## Calculated elastic constant C44, volume per atom and density of crystals of two elements

We calculate the elastic constant C44, volume per atom and density of 11 crystals of two elements with PET-OMAD-S, using UPET 0.3.1, and collect the results in the table below.

<table>
<tr><th>crystal</th><th>structure</th><th>C44 (GPa)</th><th>volume per atom (Å³)</th><th>density (g/cm³)</th></tr>
<tr><td>LaMg</td><td>CsCl type</td><td>27.85</td><td>30.041</td><td>4.511</td></tr>
<tr><td>BaSi2</td><td>P6/mmm</td><td>42.80</td><td>24.409</td><td>4.388</td></tr>
<tr><td>YP</td><td>rock salt</td><td>40.39</td><td>21.984</td><td>4.527</td></tr>
<tr><td>Si9Sn</td><td>I-4</td><td>55.07</td><td>21.176</td><td>2.913</td></tr>
<tr><td>Ta3Ge5</td><td>P4/mmm</td><td>52.01</td><td>16.459</td><td>11.426</td></tr>
<tr><td>TiSi</td><td>rock salt</td><td>4.05</td><td>15.876</td><td>3.972</td></tr>
<tr><td>AlPt</td><td>CsCl type</td><td>82.84</td><td>14.316</td><td>12.879</td></tr>
<tr><td>V3Pt4</td><td>I4/mmm</td><td>109.60</td><td>14.287</td><td>15.494</td></tr>
<tr><td>Ta5C6</td><td>P6_3/mcm</td><td>149.63</td><td>11.645</td><td>12.662</td></tr>
<tr><td>Ni4Mo</td><td>I4/m</td><td>129.45</td><td>11.245</td><td>9.768</td></tr>
<tr><td>RhO2</td><td>rutile</td><td>118.25</td><td>10.253</td><td>7.283</td></tr>
</table>

The largest value of the elastic constant C44 belongs to Ta5C6 (149.63 GPa) and the smallest to TiSi (4.05 GPa). The table shows a tendency for the elastic constant C44 to decrease as the volume per atom increases. A case that does not fit is the comparison of BaSi2 (volume per atom 24.409 Å³, elastic constant C44 42.80 GPa) with TiSi (volume per atom 15.876 Å³, elastic constant C44 4.05 GPa), where the larger volume per atom is accompanied by a higher elastic constant C44. A further exception appears for Ta5C6 and RhO2. Although Ta5C6 has the larger volume per atom, with 11.645 Å³ against 10.253 Å³ for RhO2, the calculation gives Ta5C6 an elastic constant C44 of 149.63 GPa, which is higher than the 118.25 GPa of RhO2. The 3 crystals that contain silicon have a mean elastic constant C44 of 33.97 GPa, and the others have one of 88.75 GPa.